**Results for crystals of four elements: density of states at the Fermi level and net spin moment per atom**

This table holds calculated density of states at the Fermi level and net spin moment per atom for 11 crystals of four elements. The calculations used r2SCAN and were run in the unnamed code. Relaxation of the structures was done earlier with PBEsol, not with the method used here. Mean atomic mass comes from the chemical formula, not from the calculations.

```
crystal,DOS at the Fermi level (states/eV per atom),mean atomic mass (u),net moment per atom (μB)
Ba2VBiO6 (Pm),0.20,63.1,0.057
NbMnTlCo (F-43m),0.92,102.8,1.040
CdCu2SnO4 (P-3m1),0.31,52.8,0.077
Pr2TiMnO6 (Fm-3m),1.92,48.1,0.648
Gd2TiCoO6 (Fm-3m),0.48,51.7,1.469
Sr2Mn2ZnAs3 (I4mm),0.42,71.9,0.805
EuAlGa2Pt (Imm2),0.52,102.7,1.377
Mn4Co4CO (P4/mmm),0.49,48.3,1.967
Pr2TiCdO6 (Fm-3m),2.49,53.8,0.405
Y2MnFePb2 (P-4m2),0.61,117.2,1.091
Y2MnIrPb2 (P-4m2),0.55,139.9,0.690
```

We find no clear trend of the density of states at the Fermi level with the net spin moment per atom in this set. Mn4Co4CO and Ba2VBiO6 mark the two ends of the net spin moment per atom range. The value is 1.967 μB for Mn4Co4CO and 0.057 μB for Ba2VBiO6.